We report the defect formation energy, outward shift of the neighbours and gap between filled and empty levels of 15 tellurium vacancies in crystals that contain tellurium. All values were obtained from PBEsol calculations performed with the unnamed code.

| crystal | crystal structure | defect | defect formation energy (eV) | mean outward shift of neighbours (Å) | gap between filled and empty levels (eV) |
|---|---|---|---|---|---|
| MgZnCdTe3 | P3m1 | Te vacancy (next to 4 Mg), cell of 47 atoms | 3.3 | -0.373 | 1.011 |
| Zn5CdTe6 | Cm | Te vacancy (site 1 of 6), cell of 23 atoms | 3.0 | -0.033 | 1.114 |
| MgCdTe2 | R3m | Te vacancy (next to 1 Cd and 3 Mg), cell of 27 atoms | 3.0 | -0.362 | 1.566 |
| MgZn4Te5 | R3m | Te vacancy (site 4 of 5), cell of 29 atoms | 3.0 | -0.034 | 1.385 |
| ZnCdTe2 | P-4m2 | Te vacancy, cell of 31 atoms | 2.4 | -0.113 | 1.320 |
| MgZn3TeS3 | P3m1 | Te vacancy, cell of 31 atoms | 2.3 | -0.322 | 0.756 |
| HfTiTe4 | – | Te vacancy (next to 2 Hf and 1 Ti), sheet, cell of 35 atoms | 2.1 | 0.377 | 0.000 |
| AgInTe2 | P-4m2 | Te vacancy, cell of 31 atoms | 1.9 | 0.042 | 0.203 |
| Cd3Hg3Te4Se2 | Cm | Te vacancy (next to 3 Cd and 1 Hg), cell of 23 atoms | 1.8 | -0.125 | 0.185 |
| Pb4TeS3 | Amm2 | Te vacancy, cell of 31 atoms | 1.7 | -0.173 | 0.000 |
| Zn3CdHg3Te7 | R3m | Te vacancy (site 2 of 7), cell of 41 atoms | 1.7 | -0.475 | 0.097 |
| AlAgSnTe4 | I-4 | Te vacancy, cell of 34 atoms | 1.5 | -0.110 | 0.360 |
| Ge2BiSbTe5 | Cm | Te vacancy (site 4 of 5), cell of 35 atoms | 1.5 | -0.071 | 0.000 |
| Sb4Te2SeS3 | – | Te vacancy (6-fold site), sheet, cell of 19 atoms | 1.4 | -0.224 | 0.000 |
| Bi5SbTe9 | – | Te vacancy (site 5 of 9), sheet, cell of 29 atoms | 1.3 | -0.085 | 0.526 |

With some exceptions, the crystals with a larger gap between filled and empty levels also show a higher defect formation energy. This tendency is not without exceptions. Although the Te vacancy in Bi5SbTe9 has the larger gap between filled and empty levels (0.526 eV against 0.000 eV for the Te vacancy in HfTiTe4), its defect formation energy of 1.3 eV is lower than that of the Te vacancy in HfTiTe4, 2.1 eV. Separating the 4 crystals that contain magnesium from the rest gives mean gap between filled and empty levels values of 1.179 eV and 0.346 eV, respectively.

The energies listed correspond to neutral defects, with the pure elements serving as the reservoir for exchanged atoms.